Calculated gap between filled and empty levels and defect formation energy of point defects in crystals that contain oxygen

Listed here are the gap between filled and empty levels and defect formation energy of 10 point defects in crystals that contain oxygen. Each value was computed with r2SCAN in VASP.

<table>
<tr><th>crystal</th><th>crystal structure</th><th>defect</th><th>gap between filled and empty levels (eV)</th><th>defect formation energy (eV)</th></tr>
<tr><td>Tl2O</td><td>–</td><td>Tl vacancy, sheet, cell of 35 atoms</td><td>0.000</td><td>0.56</td></tr>
<tr><td>SnO2</td><td>I-42d</td><td>H interstitial, cell of 25 atoms</td><td>0.000</td><td>0.33</td></tr>
<tr><td>LaCuSeO</td><td>P4/nmm</td><td>La vacancy, cell of 31 atoms</td><td>0.000</td><td>9.21</td></tr>
<tr><td>Zn2Co3O8</td><td>P6_3mc</td><td>Co vacancy, cell of 25 atoms</td><td>0.000</td><td>7.15</td></tr>
<tr><td>Y2ScAlO6</td><td>R3</td><td>Y vacancy (site 2 of 2), cell of 39 atoms</td><td>0.046</td><td>13.35</td></tr>
<tr><td>SiGe3O8</td><td>C2/m</td><td>Ge vacancy (site 1 of 2), cell of 47 atoms</td><td>0.274</td><td>11.92</td></tr>
<tr><td>Ga2O3</td><td>R-3c</td><td>Ga vacancy, cell of 39 atoms</td><td>0.343</td><td>4.48</td></tr>
<tr><td>YClO</td><td>P4/nmm</td><td>Cl vacancy, cell of 23 atoms</td><td>0.564</td><td>4.48</td></tr>
<tr><td>ScBiSO2</td><td>P-6m2</td><td>O vacancy (4-fold site), cell of 29 atoms</td><td>1.011</td><td>3.69</td></tr>
<tr><td>BiSbO4</td><td>C2/c</td><td>Bi-on-Sb antisite, cell of 36 atoms</td><td>2.537</td><td>2.82</td></tr>
</table>

No clear link between gap between filled and empty levels and defect formation energy appears in these data.